We calculated the density and minimum optical phonon frequency of 13 crystals of space group P-3m1 that contain aluminium. The method was r2SCAN. The calculations ran in the unnamed plane-wave code.

```
crystal    density (g/cm³)  min. optical phonon at Γ (cm⁻¹)
NbAlN2                6.37                           215.80
Al3Ni2                4.87                           208.31
Al3Co2                4.95                           206.65
Sc2AlN3               4.25                           186.60
TiAl2Ru3              8.22                           180.77
Al3Pd2                6.14                           148.48
ScAl2GaO6             4.43                           118.39
Al3Pt2                9.82                           112.33
Zr4Al2CN              5.47                            74.03
AlCu2Ag               7.81                            68.92
Al3Ag2                5.59                            66.75
NbAl5                 3.81                            26.93
Al5Cu                 3.63                            24.73
```

Al3Pt2 has the highest density, with 9.82 g/cm³. Al5Cu has the lowest, with 3.63 g/cm³. There is no clear link between the minimum optical phonon frequency and the density in this set.